Calculated elastic constant C44, elastic constant C12 and density, crystals that contain chlorine

This data set holds 10 crystals that contain chlorine with their elastic constant C44, elastic constant C12 and density, all calculated with PET-OMat-S using UPET.

| crystal | C44 (GPa) | C12 (GPa) | density (g/cm³) |
|---|---|---|---|
| Li4NCl (R-3m) | 25.3 | 24.3 | 1.7 |
| Li6MnCl8 (Fm-3m) | 21.3 | 18.1 | 2.3 |
| NaLiCl2 (P4/mmm) | 16.6 | 16.6 | 2.1 |
| Na5BrCl4 (I4/mmm) | 11.9 | 14.9 | 2.3 |
| Na6MnCl8 (Fm-3m) | 11.1 | 11.9 | 2.2 |
| CsBa2PCl2 (P-6m2) | 9.5 | 19.1 | 3.7 |
| Rb2PtCl6 (Fm-3m) | 8.2 | 9.0 | 3.6 |
| Na2NiCl4 (I4_1/amd) | 7.3 | 37.3 | 2.4 |
| Sr2SbCl (P3m1) | 3.6 | 15.2 | 3.4 |
| Cs4NbBiCl12 (R-3m) | 1.9 | 3.7 | 3.1 |

Of all entries, Li4NCl had the highest elastic constant C44, at 25.3 GPa, and Cs4NbBiCl12 the lowest, at 1.9 GPa. Where the density was higher, the elastic constant C44 was mostly lower. Not every pair followed it. CsBa2PCl2 had a higher density than Cs4NbBiCl12 (3.7 g/cm³ against 3.1 g/cm³), but an elastic constant C44 of 9.5 GPa, which was higher than the 1.9 GPa of Cs4NbBiCl12. Of the crystals in the table, 3 contain lithium. Their mean elastic constant C44 was 21.1 GPa, against 7.6 GPa for the others.